# Values of minimum direct gap and electron affinity obtained for films with (100) faces

This section records the minimum direct gap and electron affinity calculated for 10 films with (100) faces. All values came from PBEsol calculations carried out in Quantum ESPRESSO 7.5.

```
crystal,crystal structure,film,minimum direct gap (eV),electron affinity (eV)
Al2O3(100),C2/m,5.7 Å,4.324,2.8
Mg4CdS5(100),I-4m2,6.0 Å,2.589,3.4
Ga3AsP2(100),I-4m2,3.9 Å,1.683,3.6
Hf4P4C(100),I4/mmm,4.5 Å,0.636,3.7
Zn3CdHgSe5(100),Imm2,4.1 Å,1.689,3.8
ScInO3(100),C2/m,11.5 Å,2.183,4.1
Hg5TeSe4(100),I-4m2,4.4 Å,0.976,4.2
MgHg2Te2S(100),Imm2,6.7 Å,0.630,4.4
GaIn2As3(100),I-4m2,6.3 Å,0.722,4.7
Sr2LiReO6(100),I4/m,11.0 Å,0.721,4.9
```

- No crystal in the table exceeded Al2O3(100) in minimum direct gap (4.324 eV), and none fell below MgHg2Te2S(100) (0.630 eV).
- Crystals with a larger electron affinity tended to have a smaller minimum direct gap.
- Compared with Hf4P4C(100), Hg5TeSe4(100) had a larger electron affinity, 4.2 eV against 3.7 eV, and yet a larger minimum direct gap, 0.976 eV against 0.636 eV, contrary to the tendency.
- Another such case was found for ScInO3(100) and Ga3AsP2(100). Of the two, ScInO3(100) had the larger electron affinity, at 4.1 eV compared with 3.6 eV for Ga3AsP2(100), but its minimum direct gap was larger, at 2.183 eV against 1.683 eV.
- A mean minimum direct gap of 2.409 eV was found for the 3 crystals that contain oxygen, against 1.275 eV for the rest.